**A survey of formation energy, minimum direct gap, mean nearest-neighbour distance and density in crystals of space group P-62m**

Listed below are 14 crystals of space group P-62m together with their formation energy, minimum direct gap, mean nearest-neighbour distance and density, as calculated with PBE in VASP 6.6.1.

```
crystal     formation energy (eV/atom)  minimum direct gap (eV)  mean nearest-neighbour distance (Å)  density (g/cm³)
PbBPF10                          −2.65                      6.0                                 1.62             3.93
BaBPF10                          −3.05                      7.3                                 1.63             3.04
Na2OsO4                          −1.36                      0.3                                 2.04             5.74
LiS                              −0.92                      1.5                                 2.37             1.91
Sc3CuTe2S3                       −1.03                      1.2                                 2.42             3.05
K5LiSe3                          −1.01                      1.4                                 2.95             2.22
K5AgSe3                          −0.86                      1.1                                 3.01             2.63
Ba2NaLiP2                        −0.82                      0.8                                 3.04             3.67
Rb5AgSe3                         −0.84                      1.0                                 3.10             3.34
Ba2NaLiAs2                       −0.90                      0.7                                 3.12             4.25
K5AgTe3                          −0.80                      1.2                                 3.18             2.81
Rb5NaSe3                         −0.92                      1.1                                 3.19             2.97
BaLiBi                           −0.80                      0.5                                 3.34             5.69
Ba2NaLiBi2                       −0.79                      0.4                                 3.35             5.54
```

The minimum direct gap is largest for BaBPF10 (7.3 eV) and smallest for Na2OsO4 (0.3 eV). Crystals with a larger minimum direct gap mostly show a lower density, even if a few do not follow this pattern. The tendency breaks down for PbBPF10 and K5AgSe3: PbBPF10 has the larger minimum direct gap of the two (6.0 eV against 1.1 eV), yet its density (3.93 g/cm³) is higher than that of K5AgSe3 (2.63 g/cm³). The 3 crystals that contain phosphorus have a mean minimum direct gap of 4.7 eV, the others one of 0.9 eV.